Mean nearest-neighbour distance and surface energy of films with (010) faces

Listed below are 8 films with (010) faces together with their mean nearest-neighbour distance and surface energy. These quantities were computed at the MACE-MPA-0 level, and MACE was used for all calculations.

| crystal | crystal structure | film | mean nearest-neighbour distance (Å) | surface energy (J/m²) |
|---|---|---|---|---|
| Hg(010) | bcc | 8.5 Å | 3.379 | 0.09 |
| YbZrSi2(010) | Amm2 | 4.1 Å | 2.594 | 1.42 |
| HfPtSi2(010) | Pmn2_1 | 17.1 Å | 2.558 | 1.69 |
| SrSnS3(010) | Pnma | 7.7 Å | 2.524 | 0.39 |
| ZrS2(010) | P2_1/c | 9.5 Å | 2.468 | 0.82 |
| GaIn3N4(010) | Cm | 8.6 Å | 2.042 | 1.26 |
| GeSnO4(010) | Cmmm | 13.1 Å | 1.957 | 1.02 |
| HfGeO4(010) | Cmmm | 13.3 Å | 1.939 | 0.95 |

No clear relation between the mean nearest-neighbour distance and the surface energy is apparent in this table.